PET-MAD-S 1.6 calculations performed in UPET provide the volume per atom, density and formation energy of the 10 crystals that contain ruthenium collected here. The mean atomic mass is included for reference. It is derived from the formula rather than from the calculations.

| crystal | volume per atom (Å³) | density (g/cm³) | formation energy (eV/atom) | mean atomic mass (u) |
|---|---|---|---|---|
| TaRu (CsCl type) | 15.682 | 14.93 | -0.3500 | 141 |
| TaRuP2 (Pmm2) | 14.585 | 9.79 | -0.6293 | 86 |
| NbAlRu (Amm2) | 15.456 | 7.91 | -0.4078 | 74 |
| Zr2RuSi (P6_3/mmc) | 19.121 | 6.76 | -0.3462 | 78 |
| TiAlRu (Amm2) | 15.269 | 6.38 | -0.4854 | 59 |
| HfRu3N4 (C2/m) | 10.286 | 10.85 | -0.1713 | 67 |
| NbRuC (P-62m) | 11.781 | 9.68 | -0.0592 | 69 |
| TiRuTe (half-Heusler) | 18.974 | 8.07 | -0.6675 | 92 |
| Hf3Ru2 (P6_3/m) | 19.473 | 12.58 | -0.2563 | 148 |
| PtRu3 (Imm2) | 13.927 | 14.85 | 0.0415 | 125 |

A higher mean atomic mass is, for most entries, accompanied by a higher density. Zr2RuSi and HfRu3N4 run counter to this tendency. With 78 u, Zr2RuSi has a higher mean atomic mass than HfRu3N4 with 67 u, but a lower density: 6.76 g/cm³ compared with 10.85 g/cm³. Compared with HfRu3N4, Zr2RuSi has heavier atoms and yet a lower density. Its atoms take up more room (19.121 Å³ against 10.286 Å³ per atom), and because density equals mean atomic mass over volume per atom, this fully accounts for the result. TaRu and TiAlRu mark the two ends of the density range, at 14.93 g/cm³ and 6.38 g/cm³ respectively.